Density, mean nearest-neighbour distance and density of states near the Fermi level of crystals that contain tin

The table below lists the density, mean nearest-neighbour distance and density of states near the Fermi level of 10 crystals that contain tin, calculated with PBEsol in VASP. The mean atomic mass is included for comparison. It follows from the formula and was not calculated.

| crystal | structure | density (g/cm³) | mean nearest-neighbour distance (Å) | DOS within 0.2 eV of the Fermi level (states/eV per atom) | mean atomic mass (u) |
|---|---|---|---|---|---|
| Cd3SnSe4 | Cmmm | 6.889 | 2.8241 | 0.2 | 96 |
| Ag2Pd3Sn | C2/m | 11.301 | 2.7418 | 0.3 | 109 |
| SiSn2Pb | P-4m2 | 6.131 | 2.7005 | 0.1 | 118 |
| CuPdSn2 | Pnnm | 8.886 | 2.6544 | 0.4 | 102 |
| Al2Cu2Au3Sn2 | P3m1 | 10.262 | 2.6111 | 0.3 | 112 |
| Cu3Sn | P-6m2 | 8.527 | 2.5440 | 0.4 | 77 |
| CaSnS3 | P4mm | 3.287 | 2.5227 | 0.2 | 51 |
| Zr2SnC | P6_3/mmc | 7.386 | 2.4904 | 0.4 | 78 |
| Sn6CO | P312 | 7.223 | 2.4261 | 0.5 | 93 |
| Ti4AlSnC2 | P-6m2 | 5.321 | 2.3049 | 0.4 | 45 |

- Of all entries, Ti4AlSnC2 has the smallest mean nearest-neighbour distance at 2.3049 Å, and Cd3SnSe4 the largest at 2.8241 Å.
- Where the mean nearest-neighbour distance is larger, the mean atomic mass is mostly higher as well.
- Cd3SnSe4 goes against this trend. Its mean nearest-neighbour distance is larger than that of Al2Cu2Au3Sn2, 2.8241 Å against 2.6111 Å. Yet its mean atomic mass is lower, 96 u against 112 u.